For 13 crystals of space group I4/mmm, the longitudinal speed of sound, transverse speed of sound, Young's modulus and volume per atom were calculated with SevenNet-l3i5. The program used was SevenNet 0.13.0. The table below shows the results.

```
crystal      longitudinal speed of sound (km/s)  transverse speed of sound (km/s)  Young's modulus (GPa)  volume per atom (Å³)
TiH2                                      7.165                              2.72                     80                  7.18
Ni2RuSi6                                  6.353                              2.26                     75                 13.92
HfTa2C3                                   6.072                              3.46                    412                 11.67
Al2Co2Cu                                  6.061                              2.86                    140                 12.39
AlNi7                                     5.944                              2.98                    196                 10.99
Fe2CoNi                                   5.729                              2.89                    194                 10.90
Sr2Ti2P2OF2                               5.574                              3.06                     98                 17.44
Co2NiAg                                   5.365                              2.64                    175                 12.67
Al2Co2Pt                                  5.229                              2.45                    160                 12.43
Na2CuO2                                   4.745                              2.64                     58                 14.46
Au3Pd5                                    3.886                              1.75                    119                 16.38
La2AsO2                                   3.871                              2.14                     71                 21.07
Cs2CdCl4                                  2.509                              1.11                     12                 35.47
```

When the crystals are compared by volume per atom, those with a larger volume per atom mostly have a lower longitudinal speed of sound. The tendency does not hold for Ni2RuSi6 and Fe2CoNi. For Ni2RuSi6, the volume per atom is 13.92 Å³ and the longitudinal speed of sound is 6.353 km/s. For Fe2CoNi, they are 10.90 Å³ and 5.729 km/s. So Ni2RuSi6 has the larger volume per atom but the higher longitudinal speed of sound. Among these crystals, the volume per atom ranges from 7.18 Å³ for TiH2 to 35.47 Å³ for Cs2CdCl4.